Survey of Young's modulus and elastic constant C33 across crystals of three elements

For each of 8 crystals of three elements, the Young's modulus and elastic constant C33 given in the table were obtained from PBE calculations carried out with GPAW.

| crystal | structure | Young's modulus (GPa) | C33 (GPa) |
|---|---|---|---|
| NaYBi | I4/mmm | 61 | 61.8 |
| In2SbAs | P-4m2 | 56 | 63.0 |
| Cd2TeS | R3m | 40 | 72.1 |
| LiBS2 | I-42d | 98 | 84.2 |
| In2AsP | P3m1 | 70 | 108.5 |
| Ga3As2P | P3m1 | 106 | 140.0 |
| LaYO3 | P3m1 | 83 | 140.4 |
| VGaC2 | P6_3mc | 154 | 283.2 |

The data suggest a general tendency: where the elastic constant C33 is higher, the Young's modulus is usually higher too. Cd2TeS and NaYBi go against this tendency. Cd2TeS has the higher elastic constant C33 of the two (72.1 GPa against 61.8 GPa). Yet its Young's modulus is lower: 40 GPa against 61 GPa. The Young's modulus ranges from 40 GPa for Cd2TeS to 154 GPa for VGaC2.